Crystals of four elements compared by volume per atom, minimum direct gap and density

The table lists the volume per atom, minimum direct gap and density of 8 crystals of four elements, calculated with PBE in GPAW.

```
crystal    structure  volume per atom (Å³)  minimum direct gap (eV)  density (g/cm³)
Al4Sb2AsP       P3m1                 25.96                    0.345            3.656
KNa2PS4        I-42m                 25.74                    2.585            1.970
ZrTiSi2O8         P1                 21.86                    4.043            2.046
NaAgH2S2        Pccm                 20.61                    1.965            2.646
BaCeO2F2         R3m                 16.80                    1.867            5.722
La2LuAlO6         R3                 14.23                    4.229            6.719
BaCaTi2O6       Pmm2                 13.05                    2.681            4.696
BaAl2SnO6        R32                 11.49                    0.380            5.870
```

Where the density is higher, the volume per atom tends to be smaller. Compare Al4Sb2AsP and ZrTiSi2O8: Al4Sb2AsP has the higher density (3.656 g/cm³, 2.046 g/cm³), but the larger volume per atom (25.96 Å³, 21.86 Å³).

Al4Sb2AsP has the larger volume per atom yet is the denser of the two. The reason is its heavier atoms: the mean atomic mass is 57 u for Al4Sb2AsP against 27 u for ZrTiSi2O8, and density is mean atomic mass over volume per atom. The volume per atom ranges from 11.49 Å³ for BaAl2SnO6 to 25.96 Å³ for Al4Sb2AsP.